## Results for crystals that contain silver: volume per atom and density

The table lists the volume per atom and density of 7 crystals that contain silver, calculated with MEAM in LAMMPS 22 Jul 2025. Mean atomic masses were taken from the chemical formulas, not from the calculations.

\begin{tabular}{lrrr}
\hline
crystal & mean atomic mass (u) & volume per atom (Å³) & density (g/cm³) \\
\hline
Zr2Ag (Fd-3m) & 96.8 & 21.61 & 7.4 \\
Zr2Ag (I4/mmm) & 96.8 & 21.23 & 7.6 \\
Zr2Ag (Cmmm) & 96.8 & 21.10 & 7.6 \\
ZrAg (R-3m) & 99.5 & 20.35 & 8.1 \\
ZrAg (CsCl type) & 99.5 & 20.17 & 8.2 \\
ZrAg (P4/nmm) & 99.5 & 19.97 & 8.3 \\
CuAg (R-3m) & 85.7 & 14.71 & 9.7 \\
\hline
\end{tabular}

The highest density in the table belonged to CuAg (9.7 g/cm³), the lowest to Zr2Ag (Fd-3m) (7.4 g/cm³). In general, the volume per atom was smaller where the density was higher. The relation used was density = mean atomic mass / volume per atom, with mass in u and volume in Å³, and a factor of 1.6605 for conversion to g/cm³.